Below you'll find 6 films that contain iridium with their surface energy, electron affinity, ionisation energy and mean nearest-neighbour distance. These are calculated values. The method was PBEsol, run in VASP.

| crystal | crystal structure | film | surface energy (J/m²) | electron affinity (eV) | ionisation energy (eV) | mean nearest-neighbour distance (Å) |
|---|---|---|---|---|---|---|
| IrSi(001) | P2_13 | 4.7 Å | 1.57 | 4.8 | 4.9 | 2.395 |
| Ir2SbAsS2(001) | P2_1 | 5.9 Å | 1.29 | 4.5 | 4.9 | 2.351 |
| IrSbTe(100) | Pca2_1 | 9.6 Å | 1.16 | 4.7 | 4.8 | 2.575 |
| AgIrTe4(010) | P2_1/c | 6.6 Å | 0.46 | 4.5 | 4.7 | 2.639 |
| CoIrSi2(100) | P2_1 | 4.6 Å | 1.80 | 4.7 | 4.8 | 2.326 |
| IrSnO4(110) | I4_1md | 9.3 Å | 1.57 | 6.2 | 6.2 | 1.972 |

Crystals with a larger electron affinity mostly have a higher ionisation energy as well. It is a tendency, not a strict rule. Compare IrSbTe(100) with Ir2SbAsS2(001). IrSbTe(100) has the larger electron affinity of the two, 4.7 eV against 4.5 eV. Its ionisation energy is still lower, 4.8 eV against 4.9 eV.